For 10 films with (001) faces I calculated the work function, surface energy and mean nearest-neighbour distance with PBEsol, using SIESTA, and collected the results in the table below.

```
crystal       crystal structure    film  work function (eV)  surface energy (J/m²)  mean nearest-neighbour distance (Å)
PdBi2(001)                 C2/m  11.2 Å               4.059                  0.594                                 2.82
Sr2CuO4(001)             I4/mmm  18.3 Å               3.563                  0.617                                 2.09
Li9Al4(001)                C2/m  10.3 Å               2.373                  0.856                                 2.71
Al5Co(001)                 P2/m   6.5 Å               3.969                  1.189                                 2.61
TiNiSi2(001)               Pmmn   4.8 Å               3.805                  1.405                                 2.36
CoNiAs2(001)               Pnnm  12.7 Å               4.933                  1.445                                 2.33
Nb3Au2(001)              I4/mmm  15.1 Å               4.385                  1.981                                 2.82
Pd2Pt(001)               I4/mmm   5.9 Å               5.106                  2.043                                 2.72
RuO2(001)                rutile   7.7 Å               4.293                  2.110                                 1.89
Pt(001)                     fcc  15.6 Å               5.626                  2.533                                 2.75
```

There is a general tendency for the surface energy to be higher when the work function is larger, but it is a tendency, not a strict rule. PdBi2(001) and Li9Al4(001) go against the trend. The work function is larger for PdBi2(001) (4.059 eV versus 2.373 eV), but the surface energy of PdBi2(001) (0.594 J/m²) is lower than that of Li9Al4(001) (0.856 J/m²). A further case is CoNiAs2(001) against RuO2(001). With 4.933 eV against 4.293 eV, CoNiAs2(001) has the larger work function, but its surface energy is lower: 1.445 J/m² against 2.110 J/m².